# Distance to the site's neighbours and change in volume per atom of point defects in crystals that contain aluminium

For 16 point defects in crystals that contain aluminium, distance to the site's neighbours and change in volume per atom were calculated with EAM, using LAMMPS. The results are tabulated below.

| crystal | crystal structure | defect | mean distance to neighbours (Å) | change in volume (%) |
|---|---|---|---|---|
| AlFe3 | Fm-3m | 25% Pb | 2.6908 | 6.6 |
| Al2Pt | antifluorite | Pb-doped, cell of 24 atoms | 2.7887 | 5.1 |
| Al4NiPt | I422 | 25% Ag | 2.7501 | 3.3 |
| AlPt3 | Cu3Au type | Pb-doped, cell of 32 atoms | 2.9205 | 2.8 |
| Al4CuPt | P4/mmm | Ag-doped, cell of 24 atoms | 2.6417 | 2.1 |
| Al5Cu3 | Pm | 16.7% Ag | 2.8026 | 1.9 |
| AlNi | R-3m | 12.5% Co | 2.5955 | 1.4 |
| Al5Co2 | P6_3/mmc | Ni-doped, cell of 28 atoms | 2.7625 | 1.1 |
| Al7Co | P-6m2 | Ni-doped, cell of 32 atoms | 2.6378 | 0.1 |
| Al | fcc | 6.25% Ta | 2.8618 | 0.0 |
| AlFeCo2 | Heusler | Ni-doped, cell of 32 atoms | 2.5097 | 0.0 |
| Al2Cu | antifluorite | 12.5% Co | 2.5320 | −0.1 |
| Al4Cu | I4/mmm | Ni-doped, cell of 25 atoms | 2.7475 | −0.2 |
| AlPt | P2_13 | Cu-doped, cell of 32 atoms | 2.5937 | −0.7 |
| AlCu | R-3m | Fe-doped, cell of 32 atoms | 2.6783 | −0.9 |
| MgAl7 | R-3m | Au-doped, cell of 32 atoms | 2.9393 | −1.4 |

The largest change in volume per atom in the table belongs to AlFe3 with 25% Pb (6.6 %), the smallest to Au-doped MgAl7 (−1.4 %). No clear link between change in volume per atom and distance to the site's neighbours appears in these data.